## Crystals of two elements: density, Debye temperature and longitudinal speed of sound

We calculated the density, Debye temperature and longitudinal speed of sound of 9 crystals of two elements with SevenNet-l3i5 in SevenNet, and the results are listed below. The mean atomic mass is not a result of the calculations. It follows directly from the formula.

```
crystal             density (g/cm³)  elastic Debye temperature (K)  longitudinal speed of sound (km/s)  mean atomic mass (u)
NbP (WC type)                 6.401                            578                               7.427                  61.9
MnSi (CsCl type)              6.162                            478                               6.335                  41.5
GdAs (rock salt)              7.538                            247                               3.964                 116.1
Cr2Ga (I4/mmm)                7.626                            326                               5.306                  57.9
NiIr3 (Cu3Au type)           19.348                            335                               4.933                 158.8
Nb5Se4 (I4/m)                 7.481                            251                               4.208                  86.7
Si11C (P3m1)                  2.361                            554                               8.128                  26.7
LuN (rock salt)              11.675                            456                               5.454                  94.5
Mg11Co2 (I-43m)               2.523                            312                               5.162                  29.6
```

If you sort the crystals by Debye temperature, the longitudinal speed of sound generally climbs along with it, if not at every single step. Not every crystal fits, though. NbP has a higher Debye temperature than Si11C (578 K against 554 K), yet a lower longitudinal speed of sound (7.427 km/s against 8.128 km/s). No crystal here goes above the Debye temperature of NbP, which is 578 K, or below that of GdAs, which is 247 K.